**Mean nearest-neighbour distance and surface energy of films with (001) faces that contain oxygen**

This table summarises the mean nearest-neighbour distance and surface energy of 8 films with (001) faces that contain oxygen. The values are not measured but were calculated with MACE-MPA-0+D3(BJ) in MACE.

```
crystal          crystal structure    film  mean nearest-neighbour distance (Å)  surface energy (J/m²)
NaSbO2(001)                   C2/c   8.7 Å                                2.062                   0.64
ZnSnO3(001)                   C2/m  18.0 Å                                1.971                   0.88
CaO(001)                 rock salt  14.2 Å                                2.371                   1.03
ThGeO4(001)                 I4_1/a  14.3 Å                                1.878                   1.12
ZrSiO4(001)                 I4_1/a   7.8 Å                                1.742                   1.20
CaTiO3(001)                   Pnma   5.3 Å                                1.944                   1.28
GeO2(001)                 P4_12_12   9.0 Å                                1.735                   1.51
Al2Ga2SiO8(001)               C2/m  22.4 Å                                1.788                   1.72
```

The mean nearest-neighbour distance ranges from 1.735 Å for GeO2(001) to 2.371 Å for CaO(001). As a rule, though with some exceptions, the crystals with a larger mean nearest-neighbour distance are those with a lower surface energy. CaO(001) departs from this trend. Its mean nearest-neighbour distance is larger than that of NaSbO2(001) (2.371 Å against 2.062 Å), yet its surface energy is higher (1.03 J/m² against 0.64 J/m²).